The values below are calculated, not measured. They give the band gaps of 9 crystals that contain oxygen, from PW91 runs in FLEUR. The structures used here come from an earlier relaxation with PBEsol. The mean atomic mass needs no calculation. The formula fixes it.

```
crystal	structure	mean atomic mass (u)	band gap (eV)
Ba2MnMoO6	Fm-3m	52.2	0.00
Ba2CdHgO4	P4/mmm	81.5	0.00
Al2O3	R-3c	20.4	6.17
LaY2ScO6	P3m1	45.8	3.57
HfTiO4	Cmmm	48.4	2.18
BPO4	I-4	17.6	7.47
ZrSnO4	Cmmm	45.7	2.22
SrTiO3	P4/mbm	36.7	1.88
ZnCdO2	P3m1	52.4	0.00
```

Crystals with a larger band gap mostly have a lower mean atomic mass. There are exceptions. Compare LaY2ScO6 and SrTiO3: band gap 3.57 eV and 1.88 eV, mean atomic mass 45.8 u and 36.7 u. Here the crystal with the larger band gap has the higher mean atomic mass, against the trend.

Measured band gaps are usually larger than those from PW91.